# Crystals of space group P6_3cm: volume per atom and band gap on the k-point mesh

This table covers 10 crystals of space group P6_3cm. It shows volume per atom and band gap on the k-point mesh. These were computed with PBE+U, using VASP. A gap below 0.1 eV counts as zero. Unlike the other columns, the mean atomic mass is not computed. The formula gives it.

| crystal | volume per atom (Å³) | mean atomic mass (u) | gap on the k-point mesh (eV) |
|---|---|---|---|
| CrCu8O6 | 12.76 | 43.76 | 0.0 |
| Mn3Cr2InO9 | 11.28 | 35.17 | 0.0 |
| Cs2Rb6VO6 | 30.42 | 61.70 | 0.0 |
| Gd2GaTc | 22.74 | 120.31 | 0.0 |
| Na8MnO6 | 14.95 | 22.32 | 0.8 |
| Na2Li6MnO6 | 11.01 | 15.90 | 1.1 |
| Li5CrAg3O6 | 11.84 | 33.75 | 1.1 |
| ErMnO3 | 12.57 | 54.04 | 1.2 |
| La2LuCr3O9 | 13.65 | 50.18 | 1.3 |
| Na2Li6CrO6 | 10.99 | 15.71 | 2.4 |

Compare mean atomic mass and volume per atom. In most cases, the crystal with the higher mean atomic mass also has the larger volume per atom. Compare ErMnO3 with Na8MnO6. ErMnO3 has the higher mean atomic mass: 54.04 u against 22.32 u. Its volume per atom is smaller, though: 12.57 Å³ against 14.95 Å³. The mean volume per atom is 12.10 Å³ for the 5 crystals that contain chromium, and 18.34 Å³ for the others.